**Crystals that contain zinc compared by density, maximum zone-centre phonon frequency without LO shift and mean nearest-neighbour distance**

For 9 crystals that contain zinc, density, maximum zone-centre phonon frequency without LO shift and mean nearest-neighbour distance were calculated with PBEsol in the unnamed code and are tabulated below. Mean atomic masses derive from the chemical formulas, not from the calculations.

\begin{tabular}{lrrrr}
\hline
crystal & density (g/cm³) & max. phonon at Γ, no LO shift (cm⁻¹) & mean atomic mass (u) & mean nearest-neighbour distance (Å) \\
\hline
Zn2GaNO2 (Cmc2\_1) & 5.8 & 702.1 & 41.08 & 1.92 \\
TiZnCu2S4 (Pmn2\_1) & 4.2 & 429.2 & 46.07 & 2.27 \\
ZnAg2O4 (I4\_1/amd) & 6.3 & 640.2 & 49.30 & 1.97 \\
ZnSiAsP (I2\_12\_12\_1) & 4.1 & 459.4 & 49.84 & 2.31 \\
Cu2ZnSnS4 (P-42c) & 4.7 & 347.0 & 54.93 & 2.30 \\
Mg3ZnTe4 (P-43m) & 4.2 & 271.6 & 81.09 & 2.70 \\
K2ZnHgAs2 (P-6m2) & 4.9 & 194.4 & 82.33 & 2.87 \\
Zn5CdTe6 (P31m) & 5.8 & 187.3 & 100.41 & 2.64 \\
SrZnAu5 (I-4m2) & 14.2 & 180.7 & 162.55 & 2.78 \\
\hline
\end{tabular}

The maximum zone-centre phonon frequency without LO shift is highest for Zn2GaNO2, at 702.1 cm⁻¹, and lowest for SrZnAu5, at 180.7 cm⁻¹. Crystals with a higher mean atomic mass mostly have a lower maximum zone-centre phonon frequency without LO shift. An exception is ZnAg2O4: its mean atomic mass is higher than that of TiZnCu2S4 (49.30 u against 46.07 u), yet its maximum zone-centre phonon frequency without LO shift is higher (640.2 cm⁻¹ against 429.2 cm⁻¹).